The table lists the substitution energy and density of states near the Fermi level of 9 point defects in crystals that contain niobium, calculated with PBE in CP2K.

| crystal | crystal structure | defect | substitution energy (eV) | DOS within 0.4 eV of the Fermi level (states/eV per atom) |
|---|---|---|---|---|
| NbSiC2 | P3m1 | P-doped, cell of 32 atoms | −0.42 | 0.29 |
| Ta5NbC6 | P2/m | Mo-doped, cell of 24 atoms | 1.66 | 0.33 |
| TaNbC2 | P-3m1 | Bi-doped, cell of 32 atoms | 7.01 | 0.34 |
| NbMoCN | P3m1 | Cl-doped, cell of 36 atoms | 4.28 | 0.39 |
| Nb4N3 | I4/mmm | O-doped, cell of 35 atoms | −1.07 | 0.40 |
| HfNbO4 | P-4m2 | Si-doped, cell of 24 atoms | 2.86 | 0.41 |
| NbAlWC | P-6m2 | N-doped, cell of 32 atoms | −0.15 | 0.48 |
| Nb2AlC | R-3m | B-doped, cell of 28 atoms | 0.21 | 0.51 |
| NbCrW2P2 | P4mm | Hf-doped, cell of 24 atoms | −0.13 | 0.53 |

In the table, the highest density of states near the Fermi level belongs to Hf-doped NbCrW2P2 (0.53 states/eV per atom) and the lowest density of states near the Fermi level to P-doped NbSiC2 (0.29 states/eV per atom). In this table, the density of states near the Fermi level and the substitution energy show no clear connection.

Each defect is neutral, and its energy refers to exchange of atoms with the pure elements.